The table below collects the maximum zone-centre phonon frequency without LO shift and mean nearest-neighbour distance of 16 crystals of four elements, all of them calculated with PET-MAD-S 1.6 in UPET.

| crystal | structure | max. phonon at Γ, no LO shift (cm⁻¹) | mean nearest-neighbour distance (Å) |
|---|---|---|---|
| SrBIF4 | F-43m | 1007 | 1.95 |
| B4Sb2PN | R3m | 958 | 1.93 |
| TaNbAs2O10 | Pm | 944 | 1.82 |
| ScAl2GaN4 | R3m | 791 | 2.08 |
| Hf2Si3Ge4C | R3m | 741 | 2.29 |
| TaNb2VN4 | P3m1 | 716 | 2.18 |
| Ba2CuClO2 | R-3m | 652 | 2.31 |
| Ta2Nb2MoC5 | R-3m | 605 | 2.22 |
| La3Sc3Hg2C2 | P-4m2 | 482 | 2.57 |
| Na2Li2AsBr | R3m | 425 | 2.69 |
| HfTi2NbSi4 | Pmm2 | 392 | 2.60 |
| NbAl3Cu3Mo | Pm | 373 | 2.62 |
| AlCdAgTe3 | Cm | 323 | 2.68 |
| In3TlAs3P | Amm2 | 287 | 2.62 |
| LaYPt4Sn4 | P4mm | 216 | 2.78 |
| Cu2GeTe2S | P3m1 | 208 | 2.65 |

The maximum zone-centre phonon frequencies without LO shift range from 208 cm⁻¹ for Cu2GeTe2S up to 1007 cm⁻¹ for SrBIF4. The maximum zone-centre phonon frequency without LO shift and the mean nearest-neighbour distance tend to run in opposite directions: where the maximum zone-centre phonon frequency without LO shift is higher, the mean nearest-neighbour distance is mostly smaller. Compare Na2Li2AsBr and In3TlAs3P. Although the maximum zone-centre phonon frequency without LO shift of Na2Li2AsBr is higher (425 cm⁻¹ against 287 cm⁻¹), its mean nearest-neighbour distance (2.69 Å) is larger than the 2.62 Å of In3TlAs3P. Among the 3 crystals that contain nitrogen, the maximum zone-centre phonon frequency without LO shift is 822 cm⁻¹ on average, while the remaining crystals give a mean of 512 cm⁻¹.